This table contains the density and volume per atom of 7 crystals of space group P4/m. All values were obtained from calculations with PBE in the unnamed plane-wave code.

| crystal | density (g/cm³) | volume per atom (Å³) |
|---|---|---|
| HfH6 | 5.42 | 8.1 |
| Ti3Al2 | 3.99 | 16.4 |
| BeCdS4 | 3.46 | 19.9 |
| Si4O | 3.16 | 13.5 |
| Al2Cu | 2.71 | 24.0 |
| Sc4GeSe | 2.64 | 34.7 |
| Na3Cl2 | 1.87 | 24.9 |

Of the crystals in the table, HfH6 has the highest density (5.42 g/cm³) and Na3Cl2 the lowest (1.87 g/cm³). A tendency can be observed for the volume per atom to be smaller in crystals whose density is higher, though not without exceptions. Ti3Al2 departs from this tendency: its density is higher than that of Si4O (3.99 g/cm³ against 3.16 g/cm³), yet its volume per atom is larger (16.4 Å³ against 13.5 Å³). It may appear surprising that Ti3Al2 is denser than Si4O, given that its volume per atom is larger. The explanation is that the atoms of Ti3Al2 are heavier on average (39.51 u against 25.67 u). As density is mean atomic mass over volume per atom, this is sufficient to account for the difference.